The 10 crystals of space group Fm-3m in the following table were each treated with PBEsol in ABINIT 10.8.3, and the table shows the calculated mean nearest-neighbour distance, formation energy and minimum direct gap.

```
crystal,mean nearest-neighbour distance (Å),formation energy (eV/atom),minimum direct gap (eV)
Ca2LiReO6,2.037,-2.348,1.778
Sr2AlSbO6,2.082,-2.597,2.199
Ba2LiReO6,2.102,-2.452,2.035
Ba2ZnWO6,2.131,-2.536,3.102
Ba2ZrTiO6,2.170,-3.297,2.354
Ba2TiPbO6,2.171,-2.470,1.566
Rb2SnCl6,2.699,-1.563,2.471
Cs2ZrCl6,2.733,-2.092,3.663
K2SeBr6,2.808,-1.057,1.899
K2CuBiI6,3.065,-0.913,1.059
```

At the top of the range for mean nearest-neighbour distance is K2CuBiI6, with 3.065 Å. At the bottom is Ca2LiReO6, with 2.037 Å. If the crystals are compared in pairs, the one with the larger mean nearest-neighbour distance usually also has the higher formation energy. Compare Ba2ZrTiO6 with Ca2LiReO6: Ba2ZrTiO6 has the larger mean nearest-neighbour distance (2.170 Å against 2.037 Å) but the lower formation energy (-3.297 eV/atom against -2.348 eV/atom).